### Computed Fermi velocity and density of states near the Fermi level of elemental crystals

For 10 elemental crystals, the Fermi velocity and density of states near the Fermi level given here were obtained from calculations with LDA+SOC, performed in FLEUR MaX-R8.1. The crystal structures used in these calculations had previously been relaxed with PBEsol.

```
crystal,mean Fermi velocity (×10⁵ m/s),DOS within 0.2 eV of the Fermi level (states/eV per atom)
Pd (P6_3/mmc),2.295,2.117
Os (hcp),7.619,0.607
Mo (bcc),8.021,0.616
Cu (hcp),9.580,0.327
Tl (fcc),10.763,0.556
Au (P6_3/mmc),12.333,0.305
Pb (fcc),13.323,0.514
Ag (P6_3/mmc),13.624,0.270
Ag (fcc),14.072,0.272
In (I4/mmm),14.881,0.431
```

The highest density of states near the Fermi level in the table belongs to Pd, with 2.117 states/eV per atom. The lowest density of states near the Fermi level is that of Ag (P6_3/mmc), with 0.270 states/eV per atom. In general, the density of states near the Fermi level tends to be lower where the Fermi velocity is higher. One deviation concerns Pb and Cu. The Fermi velocity is higher for Pb, at 13.323 ×10⁵ m/s against 9.580 ×10⁵ m/s, but the density of states near the Fermi level of Pb, 0.514 states/eV per atom, is higher than that of Cu, 0.327 states/eV per atom. In the comparison of In with Au, the expected relation is again not observed: In shows the higher Fermi velocity (14.881 ×10⁵ m/s versus 12.333 ×10⁵ m/s), and yet its density of states near the Fermi level of 0.431 states/eV per atom is higher than the value of 0.305 states/eV per atom for Au.